For 6 nitrogen-doped crystals that contain oxygen, the change in volume per atom, gap between filled and empty levels and distance to the site's neighbours were calculated with PBE+D3(BJ) in VASP and are given in the table.

| crystal | crystal structure | defect | change in volume (%) | gap between filled and empty levels (eV) | mean distance to neighbours (Å) |
|---|---|---|---|---|---|
| CaH2O2 | P-3m1 | N-doped, cell of 30 atoms | 1.0 | 0.000 | 1.03 |
| Ti2CO2 | I-4m2 | N-doped, cell of 25 atoms | −2.3 | 0.000 | 2.01 |
| HgO | Pnma | N-doped, cell of 32 atoms | 0.1 | 0.618 | 2.07 |
| AlClO | Pmmn | N-doped, cell of 24 atoms | 0.8 | 0.784 | 1.96 |
| HfSnO4 | P-3m1 | N-doped, cell of 24 atoms | 0.0 | 0.863 | 2.13 |
| CrO3 | Ama2 | N-doped, cell of 32 atoms | −0.5 | 1.013 | 1.62 |

Sorting by the gap between filled and empty levels gives no clear order in the change in volume per atom.